# Films that contain palladium and their calculated mean nearest-neighbour distance and net spin moment per atom

This table holds calculated values of the mean nearest-neighbour distance and net spin moment per atom for 15 films that contain palladium, obtained with PBEsol in GPAW.

```
crystal            crystal structure                    film  mean nearest-neighbour distance (Å)  net moment per atom (μB)
FePd3(111)                Cu3Au type                   6.6 Å                                2.652                       1.0
CeGa2Pd2(100)                 P4/nmm                   4.2 Å                                2.602                       0.3
FePdRh2(110)                       –  8 Å, Fe at the surface                                2.579                       1.1
FePd(10-10)                NiAs type                   6.9 Å                                2.559                       1.7
CoPd(10-10)                NiAs type                   6.9 Å                                2.505                       1.1
NiPd(10-10)                        –  9 Å, Ni at the surface                                2.496                       0.5
MnFeNiPd(110)                   P4mm                   5.7 Å                                2.468                       2.0
Ni3Pd2(001)                        –  9 Å, Pd at the surface                                2.448                       0.5
Fe2CoPd(110)                  P4/mmm                   5.7 Å                                2.440                       2.0
Co4PdIr(110)                       –  7 Å, Ir at the surface                                2.418                       1.4
Co2Pd(110)                         –  7 Å, Pd at the surface                                2.400                       1.3
CoPdGe(100)                   P4/nmm                   7.1 Å                                2.400                       0.3
Co3Pd(110)                      Pmmm                   4.1 Å                                2.393                       1.5
Co4CuPd(110)                       –  7 Å, Cu at the surface                                2.369                       1.2
Fe3Ni5Pd2B10(010)                  –  7 Å, Pd at the surface                                1.917                       0.1
```

The table shows no clear relation between the mean nearest-neighbour distance and the net spin moment per atom. A close match in mean nearest-neighbour distance, 2.418 Å for Co4PdIr(110) and 2.400 Å for CoPdGe(100), comes here with a clear gap in net spin moment per atom, 1.4 μB against 0.3 μB.